**Single layers that contain chlorine: band gap and ionisation energy**

For 13 single layers that contain chlorine, the band gap and ionisation energy given here were computed with PBEsol, using VASP.

| crystal | band gap (eV) | ionisation energy (eV) |
|---|---|---|
| LaCl3 | 4.8 | 8.25 |
| LaClO | 4.2 | 7.14 |
| CaZnCl4 | 4.2 | 7.90 |
| ZnSiCl6 | 3.9 | 7.48 |
| CdBiClO2 | 3.2 | 6.84 |
| ZnSnCl6 | 3.1 | 7.87 |
| ZnGeCl6 | 2.7 | 7.64 |
| TiCdCl6 | 2.0 | 7.76 |
| AgCl | 1.9 | 6.79 |
| TiCdBr5Cl | 1.5 | 7.02 |
| TiRuCl6 | 0.9 | 5.89 |
| CuBiCl4 | 0.8 | 4.97 |
| SrSbSe2Cl | 0.3 | 5.39 |

Sorting the table by band gap shows the ionisation energy changing in the same direction in most cases, if not in all. Among the crystals that break the pattern are LaClO and ZnSnCl6, where a larger band gap for LaClO (4.2 eV against 3.1 eV) goes with a lower ionisation energy (7.14 eV against 7.87 eV).